Density and volume per atom for crystals of space group R-3m

For 12 crystals of space group R-3m, the table gives the density and volume per atom, as calculated with LDA in VASP. The mean atomic mass follows directly from the formula and was not calculated.

```
crystal  density (g/cm³)  mean atomic mass (u)  volume per atom (Å³)
MnO                  6.0                    35                  9.89
SnO2                 6.9                    50                 12.07
SrC2                 4.0                    37                 15.34
CaC2                 2.2                    21                 15.85
NaReS2               6.9                    68                 16.46
ScSi                 3.3                    37                 18.23
Si                   2.5                    28                 18.92
InP3                 4.5                    52                 19.13
In3Cu                8.3                   102                 20.31
Y2C                  4.9                    63                 21.62
BiCl                 7.7                   122                 26.41
BiTe                 8.9                   168                 31.42
```

The largest volume per atom belongs to BiTe, at 31.42 Å³. The smallest belongs to MnO, at 9.89 Å³. Volume per atom and mean atomic mass mostly rise together: a larger volume per atom usually means a higher mean atomic mass. Si and SnO2 go against this. Si has the larger volume per atom (18.92 Å³ against 12.07 Å³), yet its mean atomic mass is lower: 28 u against 50 u. A further counterexample is CaC2 compared with MnO. Its volume per atom is larger (15.85 Å³ against 9.89 Å³), and its mean atomic mass is nevertheless lower (21 u against 35 u).